The following table gives calculated density of states near the Fermi level, distance to the site's neighbours and change in volume per atom for 11 point defects in crystals that contain germanium. The calculations used r2SCAN and were carried out in VASP.

```
crystal      crystal structure                      defect  DOS within 0.4 eV of the Fermi level (states/eV per atom)  mean distance to neighbours (Å)  change in volume (%)
Si3Ge7C6                    Cm                     16.7% P                                                       0.17                             2.42                 7.472
Ni7PdSi4Ge4                 Pm                      25% Pb                                                       0.32                             2.69                 5.168
WGe2                    I4/mmm  Sn-doped, cell of 27 atoms                                                       0.23                             2.78                 1.715
CaSiGe                     R3m                    12.5% Sb                                                       0.29                             2.65                 1.600
Ge                     diamond  Sn-doped, cell of 32 atoms                                                       0.02                             2.60                 1.446
Ti2GeC                P6_3/mmc                      25% Al                                                       0.38                             2.98                 1.049
Si5GeSn2                   R3m  Al-doped, cell of 32 atoms                                                       0.13                             2.46                 0.613
WSiGe                     C2/m  Al-doped, cell of 36 atoms                                                       0.16                             2.68                 0.352
Si2GeC                    Cmm2                      25% As                                                       0.13                             2.35                −0.599
LaCu2Ge2                I4/mmm                      25% Si                                                       0.27                             2.40                −1.463
Ca2Pd3Ge                  R-3m                      25% Zr                                                       0.49                             3.16                −2.648
```

The table shows a positive tendency between distance to the site's neighbours and density of states near the Fermi level. A larger distance to the site's neighbours mostly comes with a higher density of states near the Fermi level. A counterexample: Sn-doped Ge (distance to the site's neighbours 2.60 Å, density of states near the Fermi level 0.02 states/eV per atom) and LaCu2Ge2 with 25% Si (distance to the site's neighbours 2.40 Å, density of states near the Fermi level 0.27 states/eV per atom). The distance to the site's neighbours of Sn-doped Ge is larger, yet its density of states near the Fermi level is lower. The density of states near the Fermi level spans a range from 0.02 states/eV per atom for Sn-doped Ge up to 0.49 states/eV per atom for Ca2Pd3Ge with 25% Zr.